Progress table: band gap and formation energy of crystals that contain scandium

In this round I calculated band gap and formation energy for 9 crystals that contain scandium using Quantum ESPRESSO with PBE, and I list the values here. Mean atomic masses follow from the formulas alone. They are not output of the calculations.

| crystal | band gap (eV) | formation energy (eV/atom) | mean atomic mass (u) |
|---|---|---|---|
| ScPdIr (Imma) | 0.0 | −0.64 | 114.5 |
| ScAl2Ga2N5 (P1) | 1.9 | −0.80 | 30.8 |
| ScVSbP (P6_3mc) | 0.0 | −0.81 | 62.2 |
| Sc2Al3BN6 (Cm) | 2.2 | −1.20 | 22.1 |
| Sc3AlInN5 (C2/c) | 1.1 | −1.26 | 34.7 |
| ScAlCl6 (R-3) | 3.0 | −1.76 | 35.6 |
| LaScBi2O6 (R3) | 3.0 | −2.28 | 69.8 |
| LaSc2AlO6 (P3m1) | 3.1 | −3.00 | 35.2 |
| YSc2AlO6 (R3) | 4.5 | −3.34 | 30.2 |

- Among these results, YSc2AlO6 has the lowest formation energy (−3.34 eV/atom) and ScPdIr the highest formation energy (−0.64 eV/atom).
- As far as I can see, the formation energy tends to run against the band gap: where the band gap is larger, the formation energy is usually lower.
- The trend fails for ScAl2Ga2N5 and ScVSbP. ScAl2Ga2N5 leads in band gap, 1.9 eV to 0.0 eV, and yet its formation energy of −0.80 eV/atom is higher than the −0.81 eV/atom of ScVSbP.
- Among the crystals that contain oxygen, 3 in all, the formation energy averages −2.87 eV/atom, against −1.08 eV/atom for the others.